### Computed effective hole mass and mean nearest-neighbour distance of crystals of space group P3m1

Calculated values (rev-vdW-DF2, Quantum ESPRESSO) of the effective hole mass and mean nearest-neighbour distance are listed for 9 crystals of space group P3m1.

```
crystal      hole mass (mₑ)  mean nearest-neighbour distance (Å)
ZrPbCO                2.070                                 2.18
W2Mo2Te5Se3           0.725                                 2.66
Ca3SnCl8              4.152                                 2.78
Ca3SnI8               2.371                                 3.15
CuBiNF                2.205                                 2.04
CdPb2I6               0.864                                 3.17
SnPb2I6               0.986                                 3.24
HgPbS2                0.684                                 2.64
AuBiNF                1.381                                 2.21
```

No clear link between mean nearest-neighbour distance and effective hole mass is visible here.